### Formation energy, density and mean nearest-neighbour distance across crystals of space group Amm2

We calculated the formation energy, density and mean nearest-neighbour distance of 9 crystals of space group Amm2 with PBEsol, using VASP, and collect the values below. The mean atomic mass column is computed from the chemical formula alone.

| crystal | mean atomic mass (u) | formation energy (eV/atom) | density (g/cm³) | mean nearest-neighbour distance (Å) |
|---|---|---|---|---|
| ZrTiPb2O6 | 65 | −2.48 | 7.93 | 2.013 |
| Zr2HfTi2NbN6 | 53 | −1.81 | 8.14 | 2.150 |
| NaLaPb2O6 | 67 | −1.62 | 7.40 | 2.188 |
| La2CuPdSi4 | 70 | −0.62 | 6.18 | 2.596 |
| Ga12Co3Ir | 75 | −0.32 | 7.98 | 2.351 |
| Fe2CoNi8Pt | 70 | −0.06 | 10.54 | 2.441 |
| MgZn | 45 | −0.04 | 4.13 | 2.682 |
| Ga4Ag3 | 86 | 0.02 | 8.29 | 2.713 |
| Ni2CuAg3 | 84 | 0.18 | 10.23 | 2.574 |

As the mean nearest-neighbour distance grows, the formation energy tends to grow with it, though not in every case. An exception appears between La2CuPdSi4 (mean nearest-neighbour distance 2.596 Å, formation energy −0.62 eV/atom) and Fe2CoNi8Pt (mean nearest-neighbour distance 2.441 Å, formation energy −0.06 eV/atom). The mean nearest-neighbour distance is larger for La2CuPdSi4, but its formation energy is lower. A further exception is MgZn: its mean nearest-neighbour distance of 2.682 Å is larger than the 2.574 Å of Ni2CuAg3, yet its formation energy (−0.04 eV/atom) is lower than that of Ni2CuAg3 (0.18 eV/atom). No crystal in the table exceeds the formation energy of Ni2CuAg3, and none falls below that of ZrTiPb2O6.